**Single layers: density of states near the Fermi level and work function**

The table covers 8 single layers. Its columns give the density of states near the Fermi level and work function, as calculated with rev-vdW-DF2 in VASP.

| crystal | DOS within 0.2 eV of the Fermi level (states/eV per atom) | work function (eV) |
|---|---|---|
| CoPI | 0.59 | 5.08 |
| HfTiSe2S2 | 0.14 | 5.69 |
| TiS2 | 0.21 | 5.91 |
| FeI2 | 1.10 | 5.14 |
| In2SnSe4 | 0.27 | 5.47 |
| FeCl2 | 0.80 | 5.69 |
| YCl | 1.64 | 4.97 |
| FeBr2 | 0.94 | 5.41 |

The work function of TiS2 is 5.91 eV. This is the largest value in the table. The work function of YCl is the smallest, at 4.97 eV. Most crystals with a larger work function show a lower density of states near the Fermi level. FeBr2 and CoPI are an exception. FeBr2 has the larger work function (5.41 eV against 5.08 eV). Yet its density of states near the Fermi level is higher, at 0.94 states/eV per atom against 0.59 states/eV per atom.